For 13 crystals of space group P4/mmm, we calculated the volume per atom, minimum optical phonon frequency, formation energy and maximum zone-centre phonon frequency without LO shift with MACE-MPA-0 in MACE 0.3.16, and the results are collected below.

| crystal | volume per atom (Å³) | min. optical phonon at Γ (cm⁻¹) | formation energy (eV/atom) | max. phonon at Γ, no LO shift (cm⁻¹) |
|---|---|---|---|---|
| Cd7Sn | 23.58 | 15.82 | 0.02 | 107.01 |
| K2SrSnCl6 | 35.76 | -43.81 | -1.89 | 262.91 |
| Mg4As2Te | 25.34 | -30.43 | -0.38 | 297.67 |
| LaMgNO | 15.03 | -253.33 | -1.80 | 470.98 |
| Li6IClO2 | 13.40 | 55.74 | -1.72 | 555.67 |
| Li5MoAs2N | 13.91 | -162.31 | -0.46 | 622.42 |
| HfNbO4 | 10.77 | -167.43 | -3.04 | 625.26 |
| Nd2TiZnO6 | 12.22 | -152.71 | -2.88 | 682.21 |
| LiZr2PO6 | 13.99 | -392.30 | -2.00 | 763.45 |
| RbLaHf2O6 | 14.17 | -75.51 | -3.43 | 769.30 |
| Ba2SrZr3O9 | 15.20 | -57.38 | -3.37 | 775.39 |
| Li2NbSbO6 | 12.48 | -220.86 | -2.04 | 808.57 |
| BaHfAl2O6 | 10.84 | -181.13 | -2.97 | 841.72 |

A higher maximum zone-centre phonon frequency without LO shift tends to go with a lower formation energy, although not in every case. This does not hold for Li5MoAs2N and K2SrSnCl6. The maximum zone-centre phonon frequency without LO shift of Li5MoAs2N is higher (622.42 cm⁻¹ against 262.91 cm⁻¹), but its formation energy of -0.46 eV/atom is higher than the -1.89 eV/atom of K2SrSnCl6. Of the crystals in the table, 9 contain oxygen. Their mean formation energy is -2.58 eV/atom, while that of the others is -0.68 eV/atom. Cd7Sn has the highest formation energy in the table, at 0.02 eV/atom, while RbLaHf2O6 has the lowest formation energy, at -3.43 eV/atom.

In the table below, any negative phonon frequency should be read as an imaginary one. Such a mode shows that the structure is not stable as it stands.